## Volume per atom, formation energy and maximum atomic spin moment of crystals that contain selenium

We report here the volume per atom, formation energy and maximum atomic spin moment of 10 crystals that contain selenium, as calculated at the PBE+D3(BJ) level in GPAW. It should be borne in mind that the mean atomic mass is determined by the formula and not by the calculations.

```
crystal             volume per atom (Å³)  formation energy (eV/atom)  mean atomic mass (u)  max. spin moment of an atom (μB)
VSnSe4 (P3m1)                      22.57                       -0.44                  80.9                               1.3
HfVPtSe6 (P3m1)                    21.37                       -0.75                  99.8                               1.4
VWTe2SeS (P3m1)                    20.82                       -0.48                 100.2                               0.7
Ta2ReMoSe8 (P3m1)                  20.43                       -0.60                 106.3                               0.4
V2TeSe3 (P3m1)                     20.02                       -0.59                  77.7                               0.7
V2Pt3Se9S (P3m1)                   19.81                       -0.46                  95.3                               1.4
ReMo3Se4S4 (P-6m2)                 18.46                       -0.69                  76.5                               0.4
VW3Se2S6 (P3m1)                    17.74                       -0.87                  79.4                               0.7
ReMo3SeS7 (P3m1)                   17.45                       -0.82                  64.8                               0.4
VRe3Se3S5 (P3m1)                   17.37                       -0.45                  83.9                               0.1
```

- A larger maximum atomic spin moment is, on the whole, accompanied by a larger volume per atom.
- V2Pt3Se9S and VWTe2SeS depart from this pattern: with 1.4 μB against 0.7 μB, V2Pt3Se9S has the larger maximum atomic spin moment, yet its volume per atom of 19.81 Å³ is smaller than the 20.82 Å³ found for VWTe2SeS.
- The mean volume per atom is 18.61 Å³ for the 6 crystals that contain sulfur and 21.10 Å³ for those that do not.